Calculated density of states near the Fermi level, outward shift of the neighbours, maximum shift of a host atom and defect formation energy for calcium vacancies

Calculations with PBEsol in VASP were carried out for 8 calcium vacancies, and the resulting density of states near the Fermi level, outward shift of the neighbours, maximum shift of a host atom and defect formation energy are collected in the table.

| crystal | crystal structure | defect | DOS within 0.4 eV of the Fermi level (states/eV per atom) | mean outward shift of neighbours (Å) | max. shift of a host atom (Å) | defect formation energy (eV) |
|---|---|---|---|---|---|---|
| CaPd2 | cubic Laves | Ca vacancy, cell of 23 atoms | 0.48 | −0.060 | 0.40 | 0.29 |
| CaLi2 | cubic Laves | Ca vacancy, cell of 23 atoms | 0.72 | 0.006 | 0.22 | 0.94 |
| CaMnSi | P4/nmm | Ca vacancy, cell of 23 atoms | 0.78 | −0.018 | 0.19 | 2.62 |
| SrCaCu2O4 | P4/mmm | Ca vacancy, cell of 31 atoms | 0.36 | 0.131 | 0.13 | 7.63 |
| CaZn2Sb2 | P-3m1 | Ca vacancy, cell of 29 atoms | 0.20 | −0.126 | 0.13 | 2.90 |
| SrCa3Mg8 | P3m1 | Ca vacancy (next to 4 Ca and 12 Mg), cell of 35 atoms | 0.70 | 0.013 | 0.12 | 1.75 |
| CaPd3O4 | Pm-3n | Ca vacancy, cell of 31 atoms | 0.29 | 0.106 | 0.11 | 6.34 |
| CaNi2P2 | I4/mmm | Ca vacancy, cell of 24 atoms | 0.55 | −0.011 | 0.03 | 3.43 |

Defect formation energy and maximum shift of a host atom run roughly against each other: the crystals with a higher defect formation energy mostly have a smaller maximum shift of a host atom. Exceptions exist, such as the Ca vacancy in SrCaCu2O4 compared with the Ca vacancy in CaNi2P2. The defect formation energy of the Ca vacancy in SrCaCu2O4 (7.63 eV) is higher than that of the Ca vacancy in CaNi2P2 (3.43 eV), but its maximum shift of a host atom (0.13 Å) is larger than 0.03 Å. Of all entries, the Ca vacancy in CaPd2 has the largest maximum shift of a host atom, at 0.40 Å, while the Ca vacancy in CaNi2P2 has the smallest maximum shift of a host atom, at 0.03 Å. The energies given are for neutral defects, where atoms are exchanged with the pure elements.